Surface energy, density of states near the Fermi level and work function of films with (11-20) faces

Let's start with the table. It has 17 films with (11-20) faces, and the surface energy, density of states near the Fermi level and work function for each come from calculations with PBE in GPAW 26.7.0.

| crystal | crystal structure | film | surface energy (J/m²) | DOS within 0.2 eV of the Fermi level (states/eV per atom) | work function (eV) |
|---|---|---|---|---|---|
| CaMg(11-20) | R-3m | 3.7 Å | 0.52 | 1.16 | 2.90 |
| BaPtSb(11-20) | P-6m2 | 6.9 Å | 0.73 | 1.02 | 3.37 |
| TaCu(11-20) | R-3m | 8.4 Å | 1.90 | 0.91 | 3.75 |
| NbSiC2(11-20) | P3m1 | 6.4 Å | 1.73 | 0.32 | 3.97 |
| YCd2(11-20) | P6/mmm | 12.4 Å | 1.01 | 0.98 | 3.99 |
| TaNbSi(11-20) | P3m1 | 8.4 Å | 2.08 | 0.82 | 4.18 |
| HfWN2(11-20) | P-6m2 | 8.8 Å | 2.32 | 0.47 | 4.19 |
| ZrNbSi2(11-20) | R-3m | 7.4 Å | 1.83 | 0.68 | 4.30 |
| LiAgH3(11-20) | R3c | 10.0 Å | 0.23 | 0.07 | 4.35 |
| WN(11-20) | WC type | 4.3 Å | 1.92 | 0.67 | 4.40 |
| TaN(11-20) | WC type | 8.9 Å | 3.11 | 0.52 | 4.44 |
| NiPdBiSb(11-20) | P3m1 | 8.3 Å | 0.71 | 0.63 | 4.48 |
| CoCu(11-20) | WC type | 6.2 Å | 1.92 | 1.08 | 4.49 |
| Rh(11-20) | hcp | 6.8 Å | 2.32 | 2.00 | 4.55 |
| CoNiPt2Si2(11-20) | R3m | 3.9 Å | 1.73 | 0.82 | 4.66 |
| CoPtSeO(11-20) | R3m | 7.9 Å | 0.46 | 0.65 | 4.93 |
| Co2PBr(11-20) | P-6m2 | 8.1 Å | 0.50 | 0.81 | 5.32 |

- Among these crystals, Co2PBr(11-20) has the largest work function, 5.32 eV, while CaMg(11-20) has the smallest, 2.90 eV.
- Density of states near the Fermi level and work function don't seem to be connected in any clear way for these crystals.
- If you look at TaNbSi(11-20) and Co2PBr(11-20), the density of states near the Fermi level is close, 0.82 states/eV per atom versus 0.81 states/eV per atom, but the work function is 4.18 eV versus 5.32 eV, which is a clear difference.
- Averaged over the 4 crystals that contain cobalt, the work function is 4.85 eV, while the others come to 4.07 eV.